Using VASP 6.6.1 with AM05, we calculated the density of states near the Fermi level, degree of spin polarisation near the Fermi level and net spin moment per atom of 6 crystals of space group R3m. Here are the numbers. The crystal structures used here had been relaxed beforehand with PBEsol.

```
crystal   DOS within 0.2 eV of the Fermi level (states/eV per atom)  degree of spin polarisation (%)  net moment per atom (μB)
CoNi2Pd2                                                        1.4                            72.12                     0.752
Fe2CoNi2                                                        1.1                            60.57                     1.575
CoCuAgSn                                                        0.9                            60.50                     0.284
CoNi2Cu2                                                        1.0                            53.08                     0.441
NbCrSiC                                                         0.9                            10.62                     0.105
Al5CoNi                                                         0.5                             9.14                     0.072
```

The net spin moment per atom and the density of states near the Fermi level mostly move together here. A crystal with a larger net spin moment per atom usually also has a higher density of states near the Fermi level. For Fe2CoNi2 against CoNi2Pd2 it works the other way: the larger net spin moment per atom belongs to Fe2CoNi2 (1.575 μB against 0.752 μB), but the density of states near the Fermi level of Fe2CoNi2 is lower (1.1 states/eV per atom against 1.4 states/eV per atom).